Here I collect 6 crystals of space group Cmmm that contain tellurium together with their lattice parameter c, mean nearest-neighbour distance and band gap. All values come from my own PBEsol calculations in Quantum ESPRESSO 7.5.

| crystal | c (Å) | mean nearest-neighbour distance (Å) | band gap (eV) |
|---|---|---|---|
| Ge3SnTe4 | 4.233 | 2.96 | 0.000 |
| TiTeO4 | 3.151 | 2.00 | 0.760 |
| SnTeO4 | 3.307 | 2.10 | 0.603 |
| MgCd3Te4 | 4.229 | 2.98 | 0.000 |
| Te | 3.135 | 3.14 | 0.000 |
| GeTeO4 | 3.105 | 1.96 | 0.502 |

The 3 crystals that contain oxygen have a mean band gap of 0.622 eV, the others one of 0.000 eV. On the whole, crystals with a larger band gap have a smaller mean nearest-neighbour distance, though the rule is not strict. I would point to TiTeO4 and GeTeO4 as a case that goes against this. Although TiTeO4 has the larger band gap (0.760 eV, compared with 0.502 eV), its mean nearest-neighbour distance (2.00 Å) is larger than that of GeTeO4 (1.96 Å).

Band gaps calculated with PBEsol are usually smaller than measured ones.